## Single layers: electron affinity, ionisation energy and minimum direct gap

Using rev-vdW-DF2 in CP2K, we obtain the electron affinity, ionisation energy and minimum direct gap of 15 single layers. The table below lists the results.

| crystal | electron affinity (eV) | ionisation energy (eV) | minimum direct gap (eV) |
|---|---|---|---|
| ZrHfO4 | 3.66 | 8.17 | 4.671 |
| InBrO | 5.10 | 7.27 | 2.280 |
| PtSnS4 | 5.08 | 6.36 | 1.765 |
| InSe | 4.74 | 6.20 | 1.526 |
| BiSbS3 | 5.40 | 6.25 | 1.336 |
| GeSnS4 | 4.52 | 5.64 | 1.314 |
| HfTiN2Cl2 | 5.43 | 6.61 | 1.173 |
| ZrHfS4 | 5.50 | 6.61 | 1.144 |
| MoTe2 | 3.96 | 4.99 | 1.038 |
| BP | 4.31 | 5.26 | 0.953 |
| HfSnS4 | 6.55 | 6.76 | 0.889 |
| SnSb2Te4 | 4.32 | 4.98 | 0.832 |
| BAs | 4.12 | 4.94 | 0.824 |
| Sn2TeSe | 3.66 | 4.21 | 0.594 |
| ZrHfSe4 | 5.29 | 5.79 | 0.505 |

ZrHfO4 has the largest minimum direct gap in the table, 4.671 eV, and ZrHfSe4 has the smallest, 0.505 eV. Crystals with a larger minimum direct gap tend to have a higher ionisation energy as well, though the relation is not strict. InSe and HfSnS4 go against this tendency: InSe has the larger minimum direct gap (1.526 eV against 0.889 eV), yet its ionisation energy is lower (6.20 eV against 6.76 eV). MoTe2 and ZrHfSe4 form a further exception: MoTe2 has the larger minimum direct gap (1.038 eV against 0.505 eV), yet its ionisation energy of 4.99 eV is lower than the 5.79 eV of ZrHfSe4. The 3 crystals that contain zirconium have a mean minimum direct gap of 2.107 eV, the others a mean of 1.210 eV.